Band gaps for crystals that contain antimony

The table lists the band gaps of 11 crystals that contain antimony, calculated with PW91 in ABINIT 10.8.3. Geometries come from an earlier relaxation with PBE. Unlike the other columns, the mean atomic mass follows directly from the formula.

```
crystal,mean atomic mass (u),band gap (eV)
InAuSb2 (P3m1),138.83,0.0
MnCu3Sb2 (P4mm),81.52,0.0
GaInSb2 (P3m1),107.02,0.0
AlGaIn2Sb4 (P-42m),101.67,0.0
GaSbAs2 (P-4m2),85.33,0.0
InAlSb2 (R3m),96.33,0.1
Al3GaSb3P (Amm2),68.37,0.2
Al3GaSb2AsP (Pm),62.51,0.3
Al3GaSbAs2P (Amm2),56.66,0.6
B4SbP3 (P-43m),32.24,0.9
B4SbAs3 (P-43m),48.72,1.0
```

A larger band gap mostly goes with a lower mean atomic mass in this table. InAlSb2 runs against this: its band gap is larger than that of MnCu3Sb2 (0.1 eV against 0.0 eV), yet its mean atomic mass is higher (96.33 u against 81.52 u). Mean band gap: 0.0 eV for the 4 crystals that contain indium, 0.4 eV for the rest.